# Crystals that contain tellurium: minimum direct gaps

For 13 crystals that contain tellurium, I calculated the minimum direct gaps with G0W0@PBE, using VASP. The values are collected below. The crystal structures had been relaxed with r2SCAN before these calculations. The mean atomic mass is not a result of the calculations. It follows directly from the formula.

| crystal | minimum direct gap (eV) | mean atomic mass (u) |
|---|---|---|
| BaTiTe3 (P3m1) | 0.9 | 114 |
| ZrTeO (half-Heusler) | 1.0 | 78 |
| TiRuTe (half-Heusler) | 1.2 | 92 |
| PbTe (P6_3/mmc) | 1.4 | 167 |
| YTlTe2 (I4/mcm) | 1.8 | 137 |
| LiInTe2 (I-42d) | 2.3 | 94 |
| LiGaTe2 (I-42d) | 2.7 | 83 |
| Ba2TeS (R-3m) | 3.1 | 109 |
| Rb2TeBr6 (Fm-3m) | 3.5 | 86 |
| K2Te (antifluorite) | 3.7 | 69 |
| BeTe (zinc blende) | 4.7 | 68 |
| ZrTeH2O6 (R-3) | 5.1 | 32 |
| Li2ZrTeO6 (R3) | 5.6 | 33 |

Of the crystals listed, Li2ZrTeO6 has the largest minimum direct gap, at 5.6 eV, while BaTiTe3 has the smallest, at 0.9 eV. As a rule, though not without exceptions, a larger minimum direct gap goes together with a lower mean atomic mass in this table. One departure from the trend: Ba2TeS has a larger minimum direct gap than ZrTeO (3.1 eV versus 1.0 eV), while its mean atomic mass is higher (109 u versus 78 u).